**Crystals that contain zirconium, transverse speed of sound and volume per atom from calculation**

This table gives transverse speed of sound and volume per atom for 9 crystals that contain zirconium, all values calculated with PET-OMat-S in UPET.

```
crystal    structure  transverse speed of sound (km/s)  volume per atom (Å³)
ZrWSiN           R3m                               1.4                 14.47
Zr2NbC      P6_3/mmc                               1.9                 17.39
ScZrHf2         Pmm2                               2.4                 22.91
ZrHf2VO8        Cmmm                               3.7                 12.20
SrZrN2          R-3m                               4.2                 14.74
ZrCo6Si6      P6/mmm                               4.4                 12.06
ZrCr2N3        P-3m1                               4.4                  9.94
ZrNb2MoN4         Cm                               4.4                 11.19
ZrB2          P6/mmm                               6.1                 10.30
```

ZrB2 has the highest transverse speed of sound in the table, at 6.1 km/s, and ZrWSiN the lowest, at 1.4 km/s. In most cases the volume per atom is smaller where the transverse speed of sound is higher. ScZrHf2 departs from this: its transverse speed of sound is higher than that of ZrWSiN (2.4 km/s against 1.4 km/s), yet its volume per atom is larger (22.91 Å³ against 14.47 Å³).